**Lutetium-doped crystals and their change in volume per atom and gap between filled and empty levels**

I calculated the change in volume per atom and gap between filled and empty levels of 16 lutetium-doped crystals with PBEsol, running VASP 6.6.1, and set out the values in the table below.

```
crystal    crystal structure                      defect  change in volume (%)  gap between filled and empty levels (eV)
RbYF4                   R-3m  Lu-doped, cell of 24 atoms                 -1.26                                      7.01
Cs2NaYF6               Fm-3m  Lu-doped, cell of 40 atoms                 -0.38                                      6.21
Al2O3                   R-3c  Lu-doped, cell of 40 atoms                  3.41                                      5.38
Sc2Si2O7                C2/m  Lu-doped, cell of 33 atoms                  1.29                                      4.47
La2TaNbO8                 P2  Lu-doped, cell of 24 atoms                 -3.30                                      3.50
NaScO2              I4_1/amd  Lu-doped, cell of 32 atoms                  1.63                                      3.43
YNbO4                   P2/c  Lu-doped, cell of 24 atoms                 -1.25                                      3.38
In2O3                   R-3c  Lu-doped, cell of 30 atoms                  0.58                                      1.30
BaO2                  I4/mmm  Lu-doped, cell of 24 atoms                 -1.58                                      0.86
Sr2NiTeO6               I4/m  Lu-doped, cell of 30 atoms                  0.01                                      0.00
ZrO2                P4_2/nmc  Lu-doped, cell of 24 atoms                  0.91                                      0.00
SrTiO3                I4/mcm  Lu-doped, cell of 40 atoms                  3.12                                      0.00
BaSr3F8                Pm-3m  Lu-doped, cell of 24 atoms                 -1.62                                      0.00
SrCaF4                  R-3m  Lu-doped, cell of 24 atoms                  1.76                                      0.00
GdYPt2Bi2                R3m  Lu-doped, cell of 24 atoms                 -0.46                                      0.00
MgO                rock salt  Lu-doped, cell of 54 atoms                  3.65                                      0.00
```

With a change in volume per atom of -1.26 %, Lu-doped RbYF4 is very close to Lu-doped YNbO4 at -1.25 %. The gap between filled and empty levels, on the other hand, is 7.01 eV for Lu-doped RbYF4 and 3.38 eV for Lu-doped YNbO4. For these crystals, change in volume per atom and gap between filled and empty levels seem to vary independently of one another. The 4 crystals that contain strontium have a mean gap between filled and empty levels of 0.00 eV, the others one of 2.96 eV.